Values for density, maximum atomic spin moment and volume per atom of 9 crystals that contain vanadium come from PBE calculations run in VASP 6.6.1. The mean atomic mass column is taken from the formula, not calculated.

| crystal | structure | density (g/cm³) | max. spin moment of an atom (μB) | volume per atom (Å³) | mean atomic mass (u) |
|---|---|---|---|---|---|
| VNiPt2Si2 | Pmc2_1 | 10.85 | 1.4 | 14.176 | 92.66 |
| BaVBi2 | I4/mmm | 7.72 | 2.1 | 32.610 | 151.56 |
| VMn3Fe4Co4Si4 | P-43m | 7.39 | 2.8 | 11.057 | 49.20 |
| Zr3V | Fm-3m | 6.45 | 1.9 | 20.894 | 81.15 |
| TaNbV2O8 | Pm | 6.16 | 1.8 | 11.324 | 41.98 |
| VMoSe4 | Cmmm | 6.05 | 0.5 | 21.157 | 77.13 |
| TbVO4 | I4_1/amd | 5.46 | 5.8 | 13.883 | 45.64 |
| VCdSO2 | P4/mmm | 5.27 | 0.9 | 14.332 | 45.48 |
| VSi4C5 | R3m | 3.46 | 0.5 | 10.730 | 22.33 |

- A larger volume per atom usually goes with a higher mean atomic mass.
- VMoSe4 breaks the pattern relative to VNiPt2Si2, with a larger volume per atom (21.157 Å³ vs 14.176 Å³) but a lower mean atomic mass (77.13 u vs 92.66 u).
- Mean volume per atom: 11.988 Å³ for the 3 crystals that contain silicon, 19.033 Å³ for the others.